## Calculated distance to the site's neighbours and change in volume per atom of point defects in crystals that contain vanadium

Included here are 7 point defects in crystals that contain vanadium, each with its distance to the site's neighbours and change in volume per atom. The calculations were carried out in UPET 0.3.1 at the PET-OMAD-S level.

| crystal | crystal structure | defect | mean distance to neighbours (Å) | change in volume (%) |
|---|---|---|---|---|
| TaNbVN3 | Amm2 | 16.7% C | 2.1554 | 0.66 |
| Hf2VC3 | P2/m | 25% Sc | 2.3305 | −0.28 |
| HfV2 | cubic Laves | 12.5% W | 2.9562 | −1.52 |
| VCr | CsCl type | Pt-doped, cell of 32 atoms | 2.5739 | 1.13 |
| TaVC | P3m1 | B-doped, cell of 27 atoms | 2.1427 | 0.66 |
| Ta4VC5 | R-3m | Zr-doped, cell of 40 atoms | 2.2633 | 0.67 |
| ZrVC2 | P4/mmm | P-doped, cell of 32 atoms | 2.3940 | 2.63 |

Of the crystals listed, B-doped TaVC has the smallest distance to the site's neighbours (2.1427 Å) and HfV2 with 12.5% W the largest (2.9562 Å). No consistent link between distance to the site's neighbours and change in volume per atom is apparent in these data. The 3 crystals that contain tantalum have a mean distance to the site's neighbours of 2.1871 Å. For the remaining entries the mean is 2.5636 Å.